Listed below are the gap between filled and empty levels and distance to the site's neighbours of 9 point defects in crystals that contain iodine, each computed at the PBE+D3(BJ) level with the unnamed code.

```
crystal	crystal structure	defect	gap between filled and empty levels (eV)	mean distance to neighbours (Å)
BiI	C2/m	8.33% Te	0.00	2.958
Bi2TeI	R-3m	As-doped, cell of 32 atoms	0.00	2.851
Sb2SeSI2	P2_1/m	25% Pb	0.00	3.116
CdPbI4	R-3m	Al-doped, cell of 24 atoms	0.00	2.963
PbI2	P6_3mc	Cu-doped, cell of 24 atoms	0.16	2.928
SbI3	R-3	Si-doped, −0.5% biaxial strain in the (0001) plane, cell of 32 atoms	0.17	2.805
SbI3Cl8	P-1	O-doped, cell of 36 atoms	0.35	1.847
NbI2O	C2	25% Ta	0.72	1.941
MnPbI4	R-3m	Cl-doped, cell of 24 atoms	1.33	2.653
```

When the crystals were compared pairwise, the one with the larger distance to the site's neighbours usually had the smaller gap between filled and empty levels. For Cl-doped MnPbI4 and O-doped SbI3Cl8, the relation was reversed: Cl-doped MnPbI4 had the larger distance to the site's neighbours (2.653 Å, compared with 1.847 Å), yet its gap between filled and empty levels (1.33 eV) was larger than that of O-doped SbI3Cl8 (0.35 eV).